This entry collects ionisation energy, band gap and electron affinity of 6 films that contain selenium. We calculated everything with PBEsol+D3, using SIESTA. The crystal structures were relaxed beforehand with PBEsol.

```
crystal           crystal structure    film  ionisation energy (eV)  band gap (eV)  electron affinity (eV)
CdSe2O5(001)                   C2/c   7.8 Å                   6.521          3.005                    3.52
ZnCd2SeS2(100)                I-4m2   8.1 Å                   5.784          1.742                    4.04
Zn2CdSe2S(11-20)               P3m1   6.0 Å                   5.695          2.152                    3.54
Cd5Te3Se2(100)                I-4m2   4.5 Å                   5.463          2.002                    3.46
Mg2HgTe2Se(100)                Imm2   6.7 Å                   5.377          1.839                    3.54
NaLiAl2Se4(110)              C222_1  13.2 Å                   5.300          2.472                    2.83
```

The electron affinity of ZnCd2SeS2(100) is largest in the table at 4.04 eV, while that of NaLiAl2Se4(110) is smallest at 2.83 eV. Roughly speaking, electron affinity runs against band gap: a larger band gap mostly goes with a smaller electron affinity. CdSe2O5(001) and Cd5Te3Se2(100) don't fit this. The band gap of CdSe2O5(001) is larger (3.005 eV vs. 2.002 eV), but its electron affinity of 3.52 eV is larger than the 3.46 eV of Cd5Te3Se2(100).